## Elemental crystals: Fermi velocity and density of states near the Fermi level

Listed below are 16 elemental crystals with their Fermi velocity and density of states near the Fermi level, as obtained from PBEsol calculations in SIESTA 5.4.2. Prior to these calculations, all structures were relaxed with PBE.

```
crystal        mean Fermi velocity (×10⁵ m/s)  DOS within 0.2 eV of the Fermi level (states/eV per atom)
Ti (hcp)                                2.725                                                       1.09
Pd (fcc)                                2.759                                                       2.26
Ni (fcc)                                2.784                                                       1.73
Zr (hcp)                                2.862                                                       1.04
Co (fcc)                                3.691                                                       1.19
Fe (bcc)                                3.904                                                       0.96
V (bcc)                                 3.961                                                       1.76
Nb (bcc)                                5.588                                                       1.52
Li (hcp)                                7.907                                                       0.49
W (bcc)                                 8.106                                                       0.46
Pb (hcp)                               11.368                                                       0.56
Cd (hcp)                               11.439                                                       0.33
Sn (Imma)                              12.654                                                       0.48
Al (P6_3/mmc)                          13.020                                                       0.41
Ag (hcp)                               13.265                                                       0.29
In (bcc)                               14.750                                                       0.47
```

- The Fermi velocity ranges from 2.725 ×10⁵ m/s for Ti to 14.750 ×10⁵ m/s for In.
- In general, a higher Fermi velocity goes with a lower density of states near the Fermi level in this table, although the relation does not hold for every pair.
- Against this tendency, the density of states near the Fermi level of V (1.76 states/eV per atom) is higher than that of Ti (1.09 states/eV per atom), even though the Fermi velocity of V (3.961 ×10⁵ m/s) is higher than that of Ti (2.725 ×10⁵ m/s).
- The Fermi velocity of Fe is 3.904 ×10⁵ m/s and that of V is 3.961 ×10⁵ m/s, so the two are close in this respect. Their density of states near the Fermi level, however, is 0.96 states/eV per atom and 1.76 states/eV per atom respectively.